For 6 films that contain carbon, the electron affinity, surface energy and ionisation energy were calculated with PBEsol in VASP 6.6.1, and the table gathers the results.

```
crystal	crystal structure	film	electron affinity (eV)	surface energy (J/m²)	ionisation energy (eV)
Si3PbC4(11-20)	P3m1	6.5 Å	4.05	1.298	4.5
MgCd2C3N6(010)	C2/m	15.5 Å	2.65	0.524	5.0
SiCO4(110)	C222_1	4.4 Å	2.28	0.531	8.6
TaSiC2(10-10)	P6_3mc	5.5 Å	5.00	1.898	5.2
KCSN(010)	Pbcm	6.6 Å	1.83	0.163	6.2
HfSiC2(11-20)	P3m1	8.3 Å	3.09	1.652	4.0
```

As a rule, though not without exceptions, the surface energy is higher where the electron affinity is larger. One pair that goes against it is Si3PbC4(11-20) and HfSiC2(11-20). Although Si3PbC4(11-20) has the larger electron affinity, 4.05 eV compared with 3.09 eV, its surface energy of 1.298 J/m² is lower than the 1.652 J/m² of HfSiC2(11-20). Across the table, surface energies run from 0.163 J/m² for KCSN(010) to 1.898 J/m² for TaSiC2(10-10).